## Calculated defect formation energy and maximum shift of a host atom of oxygen interstitials

The defect formation energy and maximum shift of a host atom of 8 oxygen interstitials are given in the table below. None of these values is measured: each was calculated with r2SCAN in the unnamed code.

<table>
<tr><th>crystal</th><th>crystal structure</th><th>defect</th><th>defect formation energy (eV)</th><th>max. shift of a host atom (Å)</th></tr>
<tr><td>TaSi2</td><td>P6_222</td><td>O interstitial, cell of 28 atoms</td><td>0.19</td><td>0.2</td></tr>
<tr><td>TaSnS2</td><td>P6_3/mmc</td><td>O interstitial, cell of 33 atoms</td><td>−2.08</td><td>0.4</td></tr>
<tr><td>ZrO2</td><td>Pca2_1</td><td>O interstitial, cell of 25 atoms</td><td>7.27</td><td>0.6</td></tr>
<tr><td>GaB6As</td><td>C2</td><td>O interstitial, cell of 33 atoms</td><td>−1.34</td><td>0.4</td></tr>
<tr><td>Sn2TeS3</td><td>Ima2</td><td>O interstitial, cell of 25 atoms</td><td>−1.22</td><td>0.6</td></tr>
<tr><td>Ti2C</td><td>Fd-3m</td><td>O interstitial, cell of 25 atoms</td><td>−6.15</td><td>0.1</td></tr>
<tr><td>SrMoO4</td><td>I4_1/a</td><td>O interstitial, cell of 25 atoms</td><td>1.38</td><td>0.6</td></tr>
<tr><td>Ba3SrMo4O16</td><td>P1</td><td>O interstitial, cell of 25 atoms</td><td>1.15</td><td>0.8</td></tr>
</table>

- In most cases a higher defect formation energy goes with a larger maximum shift of a host atom.
- One exception concerns the O interstitial in ZrO2 and the O interstitial in Ba3SrMo4O16. The defect formation energy is higher for the O interstitial in ZrO2 (7.27 eV) than for the O interstitial in Ba3SrMo4O16 (1.15 eV), while the maximum shift of a host atom of the O interstitial in ZrO2, at 0.6 Å, is smaller than that of the O interstitial in Ba3SrMo4O16, at 0.8 Å.
- Taking the 3 crystals that contain oxygen on their own gives a mean defect formation energy of 3.27 eV, while the rest of the table averages −2.12 eV.

Only neutral defects are considered, and their energies assume that atoms are exchanged with the pure elements.